# The formation energy, density and volume per atom of crystals that contain nitrogen

Calculations with VASP at the PBEsol level furnish the formation energy, density and volume per atom of the 16 crystals that contain nitrogen collected in the following table. The mean atomic mass is not a result of the calculations but follows directly from the chemical formula. Whether each of these crystals can be prepared is not something these calculations can establish, and a number of them exist only in theory.

```json
[
  {"crystal": "Lu2InN3", "structure": "I4/mmm", "mean atomic mass (u)": 84.46, "formation energy (eV/atom)": -1.3329, "density (g/cm³)": 10.9, "volume per atom (Å³)": 12.86},
  {"crystal": "In2AsN", "structure": "R3m", "mean atomic mass (u)": 79.64, "formation energy (eV/atom)": 0.1192, "density (g/cm³)": 6.2, "volume per atom (Å³)": 21.28},
  {"crystal": "Zr2HfSn3N8", "structure": "C2/m", "mean atomic mass (u)": 59.22, "formation energy (eV/atom)": -0.7923, "density (g/cm³)": 7.4, "volume per atom (Å³)": 13.30},
  {"crystal": "Zr2N2O", "structure": "Pm", "mean atomic mass (u)": 45.29, "formation energy (eV/atom)": -2.2098, "density (g/cm³)": 6.8, "volume per atom (Å³)": 11.05},
  {"crystal": "Al3Ga3SbN5", "structure": "Cm", "mean atomic mass (u)": 40.16, "formation energy (eV/atom)": -0.5326, "density (g/cm³)": 5.0, "volume per atom (Å³)": 13.29},
  {"crystal": "YAl2InN4", "structure": "P2/m", "mean atomic mass (u)": 39.21, "formation energy (eV/atom)": -0.9729, "density (g/cm³)": 6.0, "volume per atom (Å³)": 10.83},
  {"crystal": "ScZnAlSnN4", "structure": "Pm", "mean atomic mass (u)": 39.01, "formation energy (eV/atom)": -0.7927, "density (g/cm³)": 5.1, "volume per atom (Å³)": 12.83},
  {"crystal": "Y2ScAlN4", "structure": "Cmmm", "mean atomic mass (u)": 38.22, "formation energy (eV/atom)": -1.5513, "density (g/cm³)": 5.1, "volume per atom (Å³)": 12.40},
  {"crystal": "Al5InAs2N4", "structure": "Cm", "mean atomic mass (u)": 37.97, "formation energy (eV/atom)": -0.5923, "density (g/cm³)": 4.3, "volume per atom (Å³)": 14.62},
  {"crystal": "Mg4ReN4", "structure": "P-43m", "mean atomic mass (u)": 37.72, "formation energy (eV/atom)": -0.0642, "density (g/cm³)": 5.0, "volume per atom (Å³)": 12.43},
  {"crystal": "AlGa4N5", "structure": "Imm2", "mean atomic mass (u)": 37.59, "formation energy (eV/atom)": -0.7950, "density (g/cm³)": 5.6, "volume per atom (Å³)": 11.18},
  {"crystal": "In2B3N5", "structure": "C2", "mean atomic mass (u)": 33.21, "formation energy (eV/atom)": -0.4490, "density (g/cm³)": 5.9, "volume per atom (Å³)": 9.29},
  {"crystal": "Sc3GaN4", "structure": "P2_1/m", "mean atomic mass (u)": 32.58, "formation energy (eV/atom)": -1.5808, "density (g/cm³)": 5.0, "volume per atom (Å³)": 10.78},
  {"crystal": "Mg2HgC3N6", "structure": "C2/m", "mean atomic mass (u)": 30.77, "formation energy (eV/atom)": -0.3041, "density (g/cm³)": 4.3, "volume per atom (Å³)": 11.79},
  {"crystal": "Li4P3C2N", "structure": "Amm2", "mean atomic mass (u)": 15.87, "formation energy (eV/atom)": -0.1247, "density (g/cm³)": 1.3, "volume per atom (Å³)": 20.19},
  {"crystal": "NaLi2N3O6", "structure": "Imm2", "mean atomic mass (u)": 14.57, "formation energy (eV/atom)": -0.9708, "density (g/cm³)": 2.2, "volume per atom (Å³)": 11.16}
]
```

No crystal in the table exceeds Lu2InN3 in density (10.9 g/cm³), and none falls below Li4P3C2N (1.3 g/cm³). The density and the mean atomic mass broadly rise together: where the one is higher, the other is usually higher as well. Compare In2B3N5 with Al3Ga3SbN5: the density is higher for In2B3N5 (5.9 g/cm³, against 5.0 g/cm³), whereas the mean atomic mass is lower (33.21 u, against 40.16 u). With a volume per atom of 13.29 Å³, against 9.29 Å³ for In2B3N5, Al3Ga3SbN5 is the less dense crystal, and this difference accounts for the result despite the heavier atoms of Al3Ga3SbN5. Averaged over the 5 crystals that contain indium, the density is 6.7 g/cm³, compared with 4.8 g/cm³ for the others.